Table of lattice parameter c, mean nearest-neighbour distance and maximum zone-centre phonon frequency without LO shift for crystals of space group P6_3mc that contain tellurium

The table lists 6 crystals of space group P6_3mc that contain tellurium with their lattice parameter c, mean nearest-neighbour distance and maximum zone-centre phonon frequency without LO shift. We calculate all values with LDA in CP2K 2026.2.

```
crystal  c (Å)  mean nearest-neighbour distance (Å)  max. phonon at Γ, no LO shift (cm⁻¹)
Ga2TeSe  16.21                               2.4803                                   296
Al2TeSe  16.65                               2.5317                                   447
MoTeSe   13.30                               2.5838                                   325
ZnPbTe2  16.64                               2.7063                                   215
In2TeSe  17.00                               2.7191                                   217
HgPbTe2  17.33                               2.8599                                   144
```

The lattice parameter c of HgPbTe2 is 17.33 Å. This is the largest value here. The smallest value belongs to MoTeSe, at 13.30 Å. Crystals with a larger lattice parameter c mostly have a larger mean nearest-neighbour distance as well. An exception is Ga2TeSe against MoTeSe: Ga2TeSe has the larger lattice parameter c of the two (16.21 Å against 13.30 Å), yet its mean nearest-neighbour distance of 2.4803 Å is smaller than that of MoTeSe (2.5838 Å).